Calculated ionisation energy, electron affinity and minimum direct gap of films that contain oxygen

The table below lists the ionisation energy, electron affinity and minimum direct gap of 12 films that contain oxygen, all calculated with PBEsol in GPAW 26.7.0. The crystal structures had been relaxed beforehand with LDA.

```json
[
  {"crystal": "GeO2(0001)", "crystal structure": "P3_221", "film": "7.5 Å", "ionisation energy (eV)": 8.0, "electron affinity (eV)": 5.049, "minimum direct gap (eV)": 3.0},
  {"crystal": "ZnCdO2(11-20)", "crystal structure": "R3m", "film": "5.0 Å", "ionisation energy (eV)": 5.6, "electron affinity (eV)": 4.565, "minimum direct gap (eV)": 1.1},
  {"crystal": "ZrTiO4(100)", "crystal structure": "I-4m2", "film": "5.8 Å", "ionisation energy (eV)": 6.7, "electron affinity (eV)": 4.182, "minimum direct gap (eV)": 2.7},
  {"crystal": "GaCuO2(10-10)", "crystal structure": "P6_3/mmc", "film": "12.7 Å", "ionisation energy (eV)": 5.0, "electron affinity (eV)": 4.147, "minimum direct gap (eV)": 1.3},
  {"crystal": "SiO2(001)", "crystal structure": "P4_32_12", "film": "15.5 Å", "ionisation energy (eV)": 7.9, "electron affinity (eV)": 3.985, "minimum direct gap (eV)": 4.0},
  {"crystal": "Mg2ZnO3(10-10)", "crystal structure": "P-3m1", "film": "5.1 Å", "ionisation energy (eV)": 5.9, "electron affinity (eV)": 3.917, "minimum direct gap (eV)": 1.9},
  {"crystal": "TiO2(001)", "crystal structure": "P4_2/mnm", "film": "8.8 Å", "ionisation energy (eV)": 6.3, "electron affinity (eV)": 3.788, "minimum direct gap (eV)": 2.6},
  {"crystal": "LiGaO2(11-20)", "crystal structure": "R-3m", "film": "5.8 Å", "ionisation energy (eV)": 5.9, "electron affinity (eV)": 3.308, "minimum direct gap (eV)": 2.6},
  {"crystal": "YBiTeO2(100)", "crystal structure": "I4mm", "film": "3.9 Å", "ionisation energy (eV)": 4.5, "electron affinity (eV)": 2.752, "minimum direct gap (eV)": 1.7},
  {"crystal": "Li2HfO3(100)", "crystal structure": "C2/m", "film": "9.3 Å", "ionisation energy (eV)": 6.0, "electron affinity (eV)": 1.973, "minimum direct gap (eV)": 4.6},
  {"crystal": "HfO2(001)", "crystal structure": "rutile", "film": "8.0 Å", "ionisation energy (eV)": 5.2, "electron affinity (eV)": 1.923, "minimum direct gap (eV)": 3.3},
  {"crystal": "SrO(110)", "crystal structure": "rock salt", "film": "9.0 Å", "ionisation energy (eV)": 3.1, "electron affinity (eV)": 1.359, "minimum direct gap (eV)": 1.7}
]
```

The minimum direct gap and the ionisation energy broadly go together: where the minimum direct gap is larger, the ionisation energy is usually higher as well. The tendency breaks down for HfO2(001) and TiO2(001): HfO2(001) has the larger minimum direct gap of the two (3.3 eV against 2.6 eV), yet its ionisation energy (5.2 eV) is lower than that of TiO2(001) (6.3 eV). The ionisation energy is highest for GeO2(0001) (8.0 eV) and lowest for SrO(110) (3.1 eV).